# Computed density, minimum direct gap and maximum zone-centre phonon frequency without LO shift of crystals that contain tellurium

This log entry collects the density, minimum direct gap and maximum zone-centre phonon frequency without LO shift of 9 crystals that contain tellurium, calculated at the PBEsol level in Quantum ESPRESSO 7.5. Caveat: calculations of this kind say nothing about whether each of these crystals can be made. Some exist only on paper.

| crystal | density (g/cm³) | minimum direct gap (eV) | max. phonon at Γ, no LO shift (cm⁻¹) |
|---|---|---|---|
| Zn3Hg2Te5 (I-4m2) | 6.713 | 0.2 | 189.2 |
| Zn2CdHgTe4 (Cm) | 6.367 | 0.4 | 178.9 |
| YTlTe2 (R-3m) | 6.931 | 1.1 | 176.9 |
| Cs2TiAg2Te4 (P4_2/mcm) | 5.588 | 1.1 | 281.6 |
| SrCuTeF (P4/nmm) | 6.187 | 1.4 | 268.4 |
| SrAl2Te4 (I422) | 4.853 | 1.5 | 342.9 |
| Ba2TeS (R-3m) | 4.930 | 1.7 | 169.4 |
| ZnBeTe2 (P-4m2) | 5.491 | 1.9 | 477.2 |
| CaMgTe2 (P3m1) | 3.487 | 2.3 | 242.9 |

At the top of the range sits CaMgTe2, with a minimum direct gap of 2.3 eV. Zn3Hg2Te5 is at the bottom with 0.2 eV. As a rule, though with exceptions, the minimum direct gap is smaller in crystals whose density is higher.

Compared with SrAl2Te4, ZnBeTe2 has a higher density, 5.491 g/cm³ against 4.853 g/cm³, and nevertheless a larger minimum direct gap, 1.9 eV against 1.5 eV. Averaged over the 3 crystals that contain zinc, the minimum direct gap is 0.8 eV. The remaining crystals average 1.5 eV.